# Crystals of space group P3m1: elastic constant C12, elastic constant C13, volume per atom and elastic constant C33

The data set covers 11 crystals of space group P3m1. For each of them the table gives the elastic constant C12, elastic constant C13, volume per atom and elastic constant C33, calculated with MACE-MPA-0 in MACE.

```json
[
  {"crystal": "ScInB4N6", "C12 (GPa)": 116.40, "C13 (GPa)": 176, "volume per atom (Å³)": 8.597, "C33 (GPa)": 420.60},
  {"crystal": "HfTiN2", "C12 (GPa)": 164.03, "C13 (GPa)": 176, "volume per atom (Å³)": 10.672, "C33 (GPa)": 427.45},
  {"crystal": "MnFeNi9Pt", "C12 (GPa)": 145.77, "C13 (GPa)": 119, "volume per atom (Å³)": 11.637, "C33 (GPa)": 367.71},
  {"crystal": "HgSiN2", "C12 (GPa)": 67.85, "C13 (GPa)": 128, "volume per atom (Å³)": 12.520, "C33 (GPa)": 421.60},
  {"crystal": "Ga6AsN5", "C12 (GPa)": 61.16, "C13 (GPa)": 66, "volume per atom (Å³)": 13.148, "C33 (GPa)": 222.21},
  {"crystal": "Co8Ag3Ir3", "C12 (GPa)": 164.42, "C13 (GPa)": 92, "volume per atom (Å³)": 13.399, "C33 (GPa)": 276.39},
  {"crystal": "HfSi4Ge2C3", "C12 (GPa)": 122.67, "C13 (GPa)": 82, "volume per atom (Å³)": 14.114, "C33 (GPa)": 257.43},
  {"crystal": "LaGdO3", "C12 (GPa)": 127.75, "C13 (GPa)": 79, "volume per atom (Å³)": 15.515, "C33 (GPa)": 145.46},
  {"crystal": "Be2CdHgS4", "C12 (GPa)": 42.69, "C13 (GPa)": 44, "volume per atom (Å³)": 20.096, "C33 (GPa)": 160.37},
  {"crystal": "Mg2HgSeS2", "C12 (GPa)": 38.58, "C13 (GPa)": 35, "volume per atom (Å³)": 25.759, "C33 (GPa)": 78.14},
  {"crystal": "MgCd3Te4", "C12 (GPa)": 28.10, "C13 (GPa)": 21, "volume per atom (Å³)": 36.346, "C33 (GPa)": 59.70}
]
```

The volume per atom and the elastic constant C13 tend to run against each other: where the volume per atom is larger, the elastic constant C13 is mostly lower. This does not hold for HfSi4Ge2C3 and Ga6AsN5: HfSi4Ge2C3 has the larger volume per atom of the two, 14.114 Å³ against 13.148 Å³, and still the higher elastic constant C13, 82 GPa against 66 GPa.